Here we look at 6 crystals that contain antimony. For each one, the table gives the density and Debye temperature as calculated with PET-OMat-S using UPET.

| crystal | structure | density (g/cm³) | elastic Debye temperature (K) |
|---|---|---|---|
| TiMn2Co4Sb | P4/mmm | 8.2 | 448.15 |
| InCu2Sb | P-6m2 | 7.9 | 244.73 |
| Ti4Al2BiSb | Pmm2 | 6.5 | 303.55 |
| Ga3InSb4 | I-42m | 5.3 | 222.70 |
| In2SbP | R3m | 5.1 | 212.62 |
| AgSbS2 | R3m | 5.0 | 164.31 |

Next, compare Debye temperature and density. In this table, a higher Debye temperature usually goes along with a higher density. Exceptions do occur, such as Ti4Al2BiSb compared with InCu2Sb. With 303.55 K against 244.73 K, Ti4Al2BiSb has the higher Debye temperature, but its density (6.5 g/cm³) is lower than that of InCu2Sb (7.9 g/cm³). A quick scan shows that the density ranges from 5.0 g/cm³ for AgSbS2 up to 8.2 g/cm³ for TiMn2Co4Sb.